## Results for distance to the site's neighbours and density of states near the Fermi level of point defects in crystals that contain copper

The table below lists the distance to the site's neighbours and density of states near the Fermi level of 15 point defects in crystals that contain copper. All values were calculated with PBEsol using GPAW.

```
crystal	crystal structure	defect	mean distance to neighbours (Å)	DOS within 0.4 eV of the Fermi level (states/eV per atom)
YCu	CsCl type	Ag-doped, cell of 32 atoms	3.030	0.71
Cu3SbSe4	I-42m	Zn-doped, cell of 32 atoms	2.453	0.38
CuAg2Sn	Pmmn	25% In	2.873	0.28
Al3Cu5	C2/m	Zn-doped, cell of 24 atoms	2.632	0.30
Al2Cu	CdI2 type	25% Zn	2.723	0.31
CdCuGe	Ima2	As-doped, cell of 24 atoms	2.621	0.35
AlNiCu	P3m1	25% Cd	2.703	0.58
Al5CuWMo	P4/mmm	Zn-doped, cell of 32 atoms	2.778	0.17
Ti2Cu	I4/mmm	Mo-doped, cell of 27 atoms	2.768	0.89
AlCu	NiAs type	5.56% Au	2.731	0.24
Cu2AgSn	Amm2	25% As	2.819	0.28
Ga2Cu	P4/mmm	6.25% Si	2.635	0.27
CuTe	–	12.5% Cl, sheet	2.452	0.29
Al2NiCu	P4/mmm	12.5% Pt	2.560	0.24
SrGaCu2	R-3m	25% Cd	2.580	0.47
```

At one end of the range lies Mo-doped Ti2Cu, with a density of states near the Fermi level of 0.89 states/eV per atom, and at the other end lies Zn-doped Al5CuWMo, with a density of states near the Fermi level of 0.17 states/eV per atom. No clear relation between the density of states near the Fermi level and the distance to the site's neighbours can be discerned in this table.